### Worked example: volume per atom, elastic constant C33 and shear modulus of crystals of space group I-4m2

All the values in the table below come from calculations, not measurements: SevenNet-0 in SevenNet 0.13.0 was used to work out the volume per atom, elastic constant C33 and shear modulus of 10 crystals of space group I-4m2.

| crystal | volume per atom (Å³) | C33 (GPa) | shear modulus (GPa) |
|---|---|---|---|
| GaIn4Sb3As2 | 32.323 | 56 | 13.73 |
| In5Sb3P2 | 32.302 | 57 | 12.56 |
| AlIn6As7 | 28.665 | 63 | 18.38 |
| Zn3Te2Se | 27.529 | 62 | 16.76 |
| In2BAs2P | 22.077 | 101 | 11.10 |
| HfNiRuSi2 | 14.605 | 296 | 39.09 |
| TiTaO4 | 12.620 | 133 | 35.46 |
| ZrHfSiGeO8 | 11.600 | 420 | 85.73 |
| SiGeSn2O8 | 11.508 | 396 | 77.69 |
| CoNiCu2 | 11.385 | 196 | 45.55 |

As a rule, crystals with a larger volume per atom have a lower elastic constant C33, though there are exceptions. Not every pair follows this. The elastic constant C33 of ZrHfSiGeO8 (420 GPa) is higher than that of CoNiCu2 (196 GPa), even though ZrHfSiGeO8 has a larger volume per atom, 11.600 Å³ against 11.385 Å³.

The highest elastic constant C33 in this table is that of ZrHfSiGeO8, 420 GPa, while the lowest is that of GaIn4Sb3As2, 56 GPa. ZrHfSiGeO8 and CoNiCu2 have nearly the same volume per atom (11.600 Å³ and 11.385 Å³), but their elastic constant C33 differs clearly: 420 GPa against 196 GPa.